## A look at crystals of space group Pm through their formation energy and effective hole mass

Using VASP 6.6.1 and the PBE method, we computed the formation energy and effective hole mass for 15 crystals of space group Pm, and the table gathers them in one place. The mean atomic mass was not computed in the calculations but derived from the formula.

| crystal | formation energy (eV/atom) | mean atomic mass (u) | hole mass (mₑ) |
|---|---|---|---|
| CrInH2O4 | −1.480 | 29 | 2.846 |
| Li4TaNb3Ge4O20 | −2.281 | 34 | 2.563 |
| TaNb2VO10 | −2.625 | 41 | 2.435 |
| Sc3Al3In2N8 | −1.055 | 35 | 0.679 |
| Y4Sc2AlInN8 | −1.352 | 44 | 0.667 |
| Ga3AlN4 | −0.699 | 37 | 0.559 |
| Mg3Cd5O8 | −1.610 | 48 | 0.523 |
| Al2BP3 | −0.349 | 26 | 0.336 |
| Sn2TeS | −0.309 | 99 | 0.292 |
| AlGa3B2P6 | −0.259 | 37 | 0.254 |
| B4Sb2AsP | 0.149 | 49 | 0.253 |
| AlGa5P6 | −0.457 | 47 | 0.222 |
| AlGa4In3P8 | −0.357 | 56 | 0.189 |
| ZnCd5Se5S | −0.621 | 88 | 0.170 |
| AlGa5As3P3 | −0.404 | 58 | 0.158 |

Of all the crystals in the table, B4Sb2AsP has the highest formation energy, at 0.149 eV/atom, and TaNb2VO10 has the lowest, at −2.625 eV/atom. On the whole, the effective hole mass and the formation energy move in opposite directions: where the effective hole mass is larger, the formation energy is usually lower. One exception is Sn2TeS. Its effective hole mass of 0.292 mₑ is larger than the 0.170 mₑ of ZnCd5Se5S, but its formation energy, at −0.309 eV/atom, is higher than that of ZnCd5Se5S, at −0.621 eV/atom. The 4 crystals that contain oxygen have a mean formation energy of −1.999 eV/atom, while the rest average −0.519 eV/atom. One limitation applies throughout: calculations like these do not establish that each crystal can be made, and some are purely hypothetical.